Calculated mean nearest-neighbour distance, minimum direct gap, surface energy and electron affinity of films that contain selenium

Listed here are 9 films that contain selenium together with their mean nearest-neighbour distance, minimum direct gap, surface energy and electron affinity, as calculated in CP2K at the LDA level.

| crystal | crystal structure | film | mean nearest-neighbour distance (Å) | minimum direct gap (eV) | surface energy (J/m²) | electron affinity (eV) |
|---|---|---|---|---|---|---|
| Cd2TeSe(11-20) | R3m | 4.5 Å | 2.60 | 1.992 | 0.313 | 3.7 |
| ZnHgSe2(11-20) | R3m | 8.3 Å | 2.44 | 1.089 | 0.339 | 4.5 |
| Zn2TeSe(11-20) | P3m1 | 4.1 Å | 2.40 | 2.876 | 0.342 | 3.0 |
| ZnSe(10-10) | wurtzite | 10.3 Å | 2.37 | 1.684 | 0.471 | 4.0 |
| Ge3TeSeS(010) | Cm | 9.9 Å | 2.49 | 0.801 | 0.473 | 4.2 |
| Zn2SeS(11-20) | R3m | 3.9 Å | 2.26 | 2.711 | 0.480 | 3.2 |
| AlAgSe2(110) | I-42d | 10.4 Å | 2.40 | 1.734 | 0.484 | 4.2 |
| Zn3Hg2SeS4(010) | Imm2 | 5.9 Å | 2.34 | 1.066 | 0.534 | 4.3 |
| Bi2SeO2(101) | I4/mmm | 11.1 Å | 2.35 | 1.325 | 0.604 | 3.7 |

Of the crystals listed, Cd2TeSe(11-20) has the largest mean nearest-neighbour distance (2.60 Å) and Zn2SeS(11-20) the smallest (2.26 Å). On the whole, the surface energy tends to be lower where the mean nearest-neighbour distance is larger. Ge3TeSeS(010) does not follow this pattern: its mean nearest-neighbour distance is larger than that of Zn2TeSe(11-20) (2.49 Å against 2.40 Å), yet its surface energy is higher (0.473 J/m² against 0.342 J/m²).